# Density and effective electron mass across crystals of space group I-4 that contain arsenic

This table covers 9 crystals of space group I-4 that contain arsenic. Its columns give the density and effective electron mass, computed with PBE using VASP 6.6.1.

```
crystal,density (g/cm³),electron mass (mₑ)
LiMnAsO4,3.383,0.451
Ga5AsP4,4.253,0.083
Be2SiGeAs4,4.379,0.304
Al4GaAs5,3.887,0.090
Al5AsN4,3.530,0.344
AlGa4As5,4.768,0.031
LiCdAsO4,4.061,0.462
LiZnAsO4,3.720,0.471
Al4As3PO16,2.556,0.660
```

The density and the effective electron mass tend to go opposite ways. A higher density usually comes with a smaller effective electron mass. There can be exceptions. LiCdAsO4 and Al5AsN4 break the pattern. The density of LiCdAsO4 is higher: 4.061 g/cm³ against 3.530 g/cm³. But its effective electron mass is larger: 0.462 mₑ against 0.344 mₑ. LiZnAsO4 and LiMnAsO4 are another case. Compare the density first: 3.720 g/cm³ for LiZnAsO4 and 3.383 g/cm³ for LiMnAsO4. So LiZnAsO4 has the higher density. Now the effective electron mass: 0.471 mₑ for LiZnAsO4 and 0.451 mₑ for LiMnAsO4. So the effective electron mass of LiZnAsO4 is larger, which goes against the tendency. In the table, Al4As3PO16 has the largest effective electron mass. That value is 0.660 mₑ. At the other end sits AlGa4As5, with 0.031 mₑ. Group the crystals. The 3 that contain gallium have a mean effective electron mass of 0.068 mₑ. The remaining ones have a mean of 0.449 mₑ.